# A look at mean nearest-neighbour distance, layer spacing and ionisation energy in sheets that contain phosphorus

Calculations with rev-vdW-DF2, run in VASP 6.6.1, supplied the mean nearest-neighbour distance, layer spacing and ionisation energy of the 13 sheets that contain phosphorus collected in the table below.

\begin{tabular}{lrrrr}
\hline
crystal & form & mean nearest-neighbour distance (Å) & layer spacing (Å) & ionisation energy (eV) \\
\hline
GeSnPCl & 2 layers & 2.52 & 10.56 & 5.744 \\
CdPSe3 & 2 layers & 2.34 & 6.68 & 5.846 \\
MnGeP2Se6 & 2 layers & 2.34 & 6.72 & 5.162 \\
CrAgP2Se6 & 2 layers & 2.33 & 6.69 & 5.430 \\
PtSnP2Se6 & 2 layers & 2.30 & 6.82 & 5.551 \\
SiP & 2 layers & 2.28 & 6.78 & 5.697 \\
SnPS3 & 3 layers & 2.22 & 6.45 & 5.865 \\
CdSnP2S6 & 2 layers & 2.20 & 6.48 & 5.814 \\
CoPS3 & 2 layers & 2.16 & 5.95 & 5.145 \\
ZnPS3 & 2 layers & 2.15 & 6.45 & 6.205 \\
CrPS4 & 2 layers & 2.11 & 6.11 & 5.838 \\
BP & 3 layers & 1.85 & 3.58 & 5.332 \\
NiPO3 & 2 layers & 1.67 & 5.18 & 7.289 \\
\hline
\end{tabular}

BP has the smallest layer spacing in the table (3.58 Å), and GeSnPCl the largest (10.56 Å). Broadly speaking, a larger mean nearest-neighbour distance goes hand in hand with a larger layer spacing in this table.

Not every crystal follows suit. Although CdPSe3 exceeds SiP in mean nearest-neighbour distance, with 2.34 Å against 2.28 Å, its layer spacing of 6.68 Å is smaller than that of SiP, which is 6.78 Å. A mean layer spacing of 7.58 Å for the 4 crystals that contain tin stands against 6.02 Å for all the others.